**Crystals of space group Imm2: longitudinal speed of sound, Young's modulus and formation energy from calculation**

We calculated the longitudinal speed of sound, Young's modulus and formation energy of 19 crystals of space group Imm2 using MACE-MPA-0+D3(BJ) as implemented in MACE 0.3.16. The table below collects the values.

| crystal | longitudinal speed of sound (km/s) | Young's modulus (GPa) | formation energy (eV/atom) |
|---|---|---|---|
| MgHg4Te5 | 2.84 | 34.96 | -0.2288 |
| GaIn4As5 | 4.03 | 58.66 | -0.1988 |
| Al2SeS2 | 5.18 | 62.08 | -1.0241 |
| AlGa2SbAs2 | 4.62 | 76.38 | -0.2413 |
| Mg6SiGeSn | 5.64 | 77.82 | -0.1919 |
| Al3SbAs2 | 5.46 | 82.83 | -0.2949 |
| Si2SnCO8 | 6.35 | 89.31 | -1.9206 |
| Al4GaP5 | 7.54 | 112.61 | -0.5477 |
| Mg2Zn3O5 | 6.53 | 116.19 | -2.0749 |
| Mg3Be2O5 | 8.21 | 148.14 | -2.7530 |
| Mg2ZnBe2O5 | 7.77 | 161.78 | -2.5198 |
| Zn3Be2O5 | 6.85 | 168.84 | -2.0203 |
| Ga2InN3 | 6.22 | 197.63 | -0.4124 |
| LuYAl2O6 | 6.68 | 229.73 | -3.5660 |
| Mg4Zn3O7 | 7.69 | 238.04 | -2.3368 |
| Ge3Sn3N8 | 6.91 | 256.42 | -0.0529 |
| LaYAl2O6 | 7.63 | 284.20 | -3.5593 |
| Al2B3PN4 | 10.56 | 295.88 | -0.8734 |
| TaNbN2 | 7.18 | 429.33 | -1.1166 |

At one end of the range was TaNbN2, with a Young's modulus of 429.33 GPa. At the other was MgHg4Te5, with 34.96 GPa. The longitudinal speed of sound and the Young's modulus tended to go up together in this table. One exception was Mg3Be2O5 compared with Ge3Sn3N8. Its longitudinal speed of sound was higher, at 8.21 km/s versus 6.91 km/s, but its Young's modulus, at 148.14 GPa, was lower than the 256.42 GPa of Ge3Sn3N8. The longitudinal speed of sound hardly separated Al4GaP5 from LaYAl2O6 (7.54 km/s against 7.63 km/s). The Young's modulus did, at 112.61 GPa against 284.20 GPa. Averaged over the 4 crystals that contain nitrogen, the Young's modulus came to 294.81 GPa. For the others it was 129.44 GPa.